In this example we computed the maximum gap near the Fermi level, distance to the site's neighbours and change in volume per atom of 11 point defects in crystals that contain barium. Every calculation used r2SCAN and was run in VASP.

```
crystal	crystal structure	defect	max. gap near the Fermi level (eV)	mean distance to neighbours (Å)	change in volume (%)
BaF2	fluorite	Y-doped, cell of 24 atoms	6.6	2.3211	-3.9
BaCl2	fluorite	25% K	6.0	3.2235	0.3
Ba2ZrTiO6	Fm-3m	Hf-doped, cell of 40 atoms	2.8	2.0894	-0.4
BaH2	Pnma	Y-doped, cell of 24 atoms	2.6	2.3570	-6.2
BaS	rock salt	6.25% La	2.5	2.9987	-2.0
BaTiO3	P4mm	Ca-doped, cell of 40 atoms	2.3	2.8056	-1.2
BaSr2Ti3O9	P-3m1	Cl-doped, cell of 30 atoms	2.1	2.4147	4.4
BaCu2O2	I4_1/amd	25% H	1.5	1.6592	0.3
Ba2TiPbO6	Fm-3m	F-doped, cell of 30 atoms	1.1	2.2552	2.5
BaHfN2	P4/nmm	Si-doped, cell of 32 atoms	0.5	2.5390	4.3
BaZnAsF	P4/nmm	25% Te	0.3	2.8182	4.2
```

The largest maximum gap near the Fermi level in the table belonged to Y-doped BaF2, with 6.6 eV, and the smallest to BaZnAsF with 25% Te, with 0.3 eV. The change in volume per atom and the maximum gap near the Fermi level tended to move in opposite directions. Crystals whose change in volume per atom was larger mostly had a maximum gap near the Fermi level that was smaller. The trend breaks for BaCl2 with 25% K and BaS with 6.25% La. Although the change in volume per atom of BaCl2 with 25% K is larger (0.3 %, compared with −2.0 % for BaS with 6.25% La), the maximum gap near the Fermi level of BaCl2 with 25% K is larger (6.0 eV, compared with 2.5 eV).